## Table of mean nearest-neighbour distance and band gap for films that contain oxygen

This table contains calculated mean nearest-neighbour distance and band gap for 15 films that contain oxygen. Method: PBEsol. Code: unnamed code.

| crystal | crystal structure | film | mean nearest-neighbour distance (Å) | band gap (eV) |
|---|---|---|---|---|
| SiO2(10-11) | – | 14 Å, O at the surface | 1.60 | 2.25 |
| Si6SeO11(10-11) | – | 14 Å, Se at the surface | 1.67 | 1.36 |
| Li3AlGa2O6(010) | Cm | 9.2 Å | 1.79 | 1.98 |
| RuO2(110) | rutile | 9.5 Å | 1.91 | 0.00 |
| IrO2(101) | rutile | 7.7 Å | 1.92 | 0.00 |
| RbReO4(001) | I4_1/a | 16.2 Å | 1.93 | 4.29 |
| Mg2ZnCdO4(11-20) | P3m1 | 5.0 Å | 1.94 | 1.71 |
| Pt3O4(111) | Pm-3n | 8.1 Å | 1.94 | 0.00 |
| ThZrTiO6(010) | Cm | 7.8 Å | 1.95 | 3.25 |
| SnO2(101) | rutile | 13.3 Å | 2.04 | 0.76 |
| Gd2CuO4(100) | I4/mmm | 5.8 Å | 2.07 | 0.00 |
| La2ScInO6(010) | P2_1/c | 5.7 Å | 2.09 | 2.98 |
| SrSnO3(001) | Pnma | 11.4 Å | 2.12 | 1.43 |
| AmRbO2F2(11-20) | R-3m | 4.2 Å | 2.14 | 0.21 |
| Ca2CuCl2O2(100) | I4/mmm | 5.7 Å | 2.28 | 0.00 |

The data show no systematic dependence of mean nearest-neighbour distance on band gap.